## Calculated formation energy, mean nearest-neighbour distance and density of crystals that contain titanium

We calculated the formation energy, mean nearest-neighbour distance and density of 7 crystals that contain titanium using RPBE as implemented in Quantum ESPRESSO. The table below collects the values.

| crystal | structure | formation energy (eV/atom) | mean nearest-neighbour distance (Å) | density (g/cm³) |
|---|---|---|---|---|
| SrTi2PbO6 | Fm-3m | -2.552 | 2.1572 | 6.387 |
| TiN | rock salt | -1.548 | 2.1352 | 5.277 |
| HfTiN2 | P4/mmm | -1.516 | 2.2156 | 9.629 |
| Ti4CN3 | Pm-3m | -1.405 | 2.1445 | 5.167 |
| HfTi2CN2 | P3m1 | -1.327 | 2.1828 | 8.093 |
| TiMoN | I-4m2 | -0.692 | 2.0849 | 7.134 |
| TiSiN | I-4m2 | -0.411 | 1.9239 | 4.291 |

Broadly, the crystals with the higher densities were also those with the larger mean nearest-neighbour distances. Not every pair followed this tendency. TiMoN had the higher density (7.134 g/cm³ against 5.167 g/cm³ for Ti4CN3), yet its mean nearest-neighbour distance was smaller: 2.0849 Å against 2.1445 Å. The mean nearest-neighbour distance ranged from 1.9239 Å for TiSiN to 2.2156 Å for HfTiN2.

RPBE usually gives volumes slightly larger than measured ones, and so densities slightly too low.